Computed maximum zone-centre phonon frequency without LO shift, static permittivity, Young's modulus and electronic permittivity of crystals that contain cadmium

The table lists the maximum zone-centre phonon frequency without LO shift, static permittivity, Young's modulus and electronic permittivity of 8 crystals that contain cadmium, which we calculate with r2SCAN in the unnamed code.

```
crystal	max. phonon at Γ, no LO shift (cm⁻¹)	static relative permittivity	Young's modulus (GPa)	electronic relative permittivity
CdF2 (fluorite)	312.1	7.9	94.3	2.6
Cd3Br4F2 (I4/mmm)	495.2	13.5	29.0	3.0
CdCO3 (R-3c)	1403.8	9.8	97.4	3.1
Ga2CdO4 (spinel)	720.8	11.0	158.8	4.1
CdS (P6_3mc)	296.0	9.0	46.6	5.5
Be2CdHgS4 (P3m1)	641.7	10.8	75.5	5.9
ZnCdSeS (Pmm2)	269.3	9.5	60.2	6.0
MgZnCdTe3 (P3m1)	267.5	9.5	43.0	6.7
```

Ga2CdO4 gives the highest Young's modulus, 158.8 GPa. At the other end, Cd3Br4F2 gives 29.0 GPa. Crystals with a higher maximum zone-centre phonon frequency without LO shift mostly have a higher Young's modulus as well. A case that does not fit is the comparison of Cd3Br4F2 (maximum zone-centre phonon frequency without LO shift 495.2 cm⁻¹, Young's modulus 29.0 GPa) with ZnCdSeS (maximum zone-centre phonon frequency without LO shift 269.3 cm⁻¹, Young's modulus 60.2 GPa), where the higher maximum zone-centre phonon frequency without LO shift is accompanied by a lower Young's modulus.